Computed volume per atom, elastic constant C13 and elastic constant C11 of selected crystals of space group P-3m1

This table lists the volume per atom, elastic constant C13 and elastic constant C11 of 10 crystals of space group P-3m1, calculated with MACE-MPA-0 in MACE.

```json
[
  {"crystal": "Pb6Te5Se", "volume per atom (Å³)": 34.5, "C13 (GPa)": 30.32, "C11 (GPa)": 65},
  {"crystal": "Sn3Se2S", "volume per atom (Å³)": 26.8, "C13 (GPa)": 42.80, "C11 (GPa)": 75},
  {"crystal": "Sr3SO2", "volume per atom (Å³)": 20.7, "C13 (GPa)": 39.58, "C11 (GPa)": 113},
  {"crystal": "YbGdAl2O6", "volume per atom (Å³)": 12.2, "C13 (GPa)": 112.06, "C11 (GPa)": 176},
  {"crystal": "SrHfAl2O6", "volume per atom (Å³)": 12.2, "C13 (GPa)": 128.42, "C11 (GPa)": 182},
  {"crystal": "ZrPb2O6", "volume per atom (Å³)": 12.6, "C13 (GPa)": 66.27, "C11 (GPa)": 185},
  {"crystal": "TiCrAlC", "volume per atom (Å³)": 12.4, "C13 (GPa)": 108.46, "C11 (GPa)": 310},
  {"crystal": "BaSr2Ti3O9", "volume per atom (Å³)": 12.6, "C13 (GPa)": 97.33, "C11 (GPa)": 322},
  {"crystal": "Li2HfN2", "volume per atom (Å³)": 10.0, "C13 (GPa)": 65.54, "C11 (GPa)": 365},
  {"crystal": "NbV2C3", "volume per atom (Å³)": 9.8, "C13 (GPa)": 233.79, "C11 (GPa)": 542}
]
```

As a tendency, the volume per atom is smaller for crystals whose elastic constant C13 is higher. TiCrAlC and Li2HfN2 run against the tendency: with an elastic constant C13 of 108.46 GPa against 65.54 GPa, TiCrAlC has the higher elastic constant C13, whereas its volume per atom, 12.4 Å³ against 10.0 Å³, is larger.